# Bulk modulus and volume per atom of crystals of space group P2/m

The values in the following table are the bulk modulus and volume per atom of 11 crystals of space group P2/m. I obtained them from PET-OMat-S calculations carried out in UPET.

| crystal | bulk modulus (GPa) | volume per atom (Å³) |
|---|---|---|
| TaNb2C3 | 294 | 11.4 |
| Fe2CoCu | 153 | 11.5 |
| Y6ScInN8 | 157 | 14.1 |
| Cr3FeAs4 | 98 | 15.8 |
| CoNiW2Si8 | 166 | 14.4 |
| Ti3VAl6Ni2 | 128 | 14.5 |
| Co3Ni4Pt | 186 | 11.5 |
| FeCo2Ni | 163 | 11.0 |
| Ti4HCl | 103 | 14.3 |
| Li2HfNiS4 | 51 | 17.1 |
| Pb4Te2SeS | 43 | 31.9 |

On the whole, the bulk modulus is lower where the volume per atom is larger. CoNiW2Si8 has a larger volume per atom than Fe2CoCu (14.4 Å³ against 11.5 Å³), yet its bulk modulus is higher: 166 GPa against 153 GPa. TaNb2C3 and Co3Ni4Pt have nearly the same volume per atom, 11.4 Å³ and 11.5 Å³, but clearly different bulk moduli: 294 GPa and 186 GPa. The largest volume per atom in the table belongs to Pb4Te2SeS (31.9 Å³), the smallest to FeCo2Ni (11.0 Å³).

Not all of these crystals need be possible to make, and calculations of this kind cannot settle the question. Some exist only on paper.